This table covers 6 point defects in crystals that contain barium. The columns give change in volume per atom and distance to the site's neighbours, calculated with SevenNet-l3i5 in SevenNet 0.13.0.

| crystal | crystal structure | defect | change in volume (%) | mean distance to neighbours (Å) |
|---|---|---|---|---|
| Ba6Ni5O15 | R32 | Co-doped, cell of 26 atoms | 0.23 | 1.92 |
| BaTi2PbO6 | Imm2 | 12.5% Fe | 0.14 | 2.01 |
| Ba2ZrHfO6 | P4/mmm | N-doped, cell of 30 atoms | 0.68 | 2.13 |
| Ba2CuO3 | Immm | S-doped, cell of 30 atoms | 4.19 | 2.27 |
| Ba2NbGaO6 | P4/mmm | F-doped, cell of 40 atoms | 0.83 | 2.28 |
| Ba3Ti2TaO9 | P-3m1 | As-doped, cell of 30 atoms | 6.73 | 2.31 |

Sorted by change in volume per atom, the crystals show a mostly rising distance to the site's neighbours. A crystal with a larger change in volume per atom usually has a larger distance to the site's neighbours. Co-doped Ba6Ni5O15 does not follow this. Its change in volume per atom is larger than that of BaTi2PbO6 with 12.5% Fe, 0.23 % against 0.14 %. Yet its distance to the site's neighbours is smaller: 1.92 Å against 2.01 Å. As-doped Ba3Ti2TaO9 has the largest distance to the site's neighbours in the table, 2.31 Å. The smallest distance to the site's neighbours belongs to Co-doped Ba6Ni5O15, with 1.92 Å.